**Crystals of two elements: longitudinal speed of sound and elastic constant C13**

Below are longitudinal speed of sound and elastic constant C13 for 16 crystals of two elements, as obtained from calculations with PBE in CP2K.

| crystal | longitudinal speed of sound (km/s) | C13 (GPa) |
|---|---|---|
| PtRu5 (P-6m2) | 6.091 | 177.3 |
| NbO2 (rutile) | 7.987 | 166.7 |
| AlNi (CsCl type) | 6.550 | 135.5 |
| CuIr (WC type) | 4.731 | 135.2 |
| WSn2 (P6_422) | 4.195 | 88.5 |
| TaSi2 (P6_222) | 6.476 | 86.8 |
| Si3C (P-4m2) | 9.346 | 81.8 |
| WO3 (P4/nmm) | 6.348 | 81.6 |
| ZnF2 (rutile) | 5.395 | 80.6 |
| Lu2O3 (R-3) | 4.986 | 61.9 |
| AlSb (wurtzite) | 4.598 | 22.6 |
| GePb (wurtzite) | 2.995 | 21.0 |
| SnPb3 (R3m) | 2.424 | 17.2 |
| InBi (wurtzite) | 2.709 | 16.7 |
| HgTe (P3_221) | 2.002 | 15.3 |
| TaTe4 (P4/mcc) | 2.780 | 8.8 |

The longitudinal speed of sound ranges from 2.002 km/s for HgTe to 9.346 km/s for Si3C. Where the longitudinal speed of sound is higher, the elastic constant C13 is usually higher too. Si3C and PtRu5 do not follow this tendency. Si3C has the higher longitudinal speed of sound (9.346 km/s against 6.091 km/s), but its elastic constant C13 is lower (81.8 GPa against 177.3 GPa).